The following table reports calculated formation energy, band gap and volume per atom for 12 crystals of space group I-4m2 that contain silicon. The calculations were made with LAK, and VASP 6.6.1 was used throughout. The mean atomic mass given in the table is determined by the composition alone and does not derive from the calculations.

```
crystal    formation energy (eV/atom)  band gap (eV)  mean atomic mass (u)  volume per atom (Å³)
HfTiSi2O8                      −3.315          2.956                  34.2                10.350
Si5Ge                           0.017          1.130                  35.5                20.933
HfSi2GeO8                      −2.764          2.262                  36.3                10.143
Si9Sn                           0.082          0.795                  37.1                21.781
TiSi                           −0.175          0.000                  38.0                16.205
Si5Sn                           0.123          0.794                  43.2                22.767
GaSi                            0.503          0.000                  48.9                17.011
ZrHf2SiO8                      −3.520          4.747                  50.4                12.149
Si2Ge2SnC                       0.524          0.000                  55.4                19.938
Hf2WSiO8                       −2.995          0.000                  58.1                11.909
Si3Ge5Sn2                       0.101          0.540                  68.5                25.246
SiSn                            0.699          0.000                  73.4                22.104
```

Crystals with a larger volume per atom tend, on the whole, to have a higher formation energy as well. Compare Si9Sn and GaSi: the volume per atom is larger for Si9Sn (21.781 Å³ against 17.011 Å³), whereas the formation energy of Si9Sn is lower (0.082 eV/atom against 0.503 eV/atom). This does not follow the tendency. ZrHf2SiO8 and HfSi2GeO8 also run counter to the general trend: with 12.149 Å³ against 10.143 Å³, ZrHf2SiO8 has the larger volume per atom, while its formation energy (−3.520 eV/atom) is lower than that of HfSi2GeO8 (−2.764 eV/atom).